The table contains 7 crystals of space group Pmma that contain copper together with their lattice parameter a, lattice parameter b and density, which were calculated with PBE in CP2K 2026.2.

```
crystal  a (Å)   b (Å)  density (g/cm³)
CuW       4.39  2.7076             14.5
ZrHfCu2   4.13  3.2441              9.4
ZrNbCu2   4.08  3.0552              7.8
ZrTiCu2   4.09  3.0930              6.8
CuAuSn2   5.44  4.2615              9.4
ZrTaCu2   4.03  3.1075             10.1
CuPdSn2   5.48  4.1609              8.2
```

Sorting the crystals by density did not bring them into any recognisable order of lattice parameter b. For the 4 crystals that contain zirconium, the mean density came to 8.5 g/cm³, compared with 10.7 g/cm³ for all the others.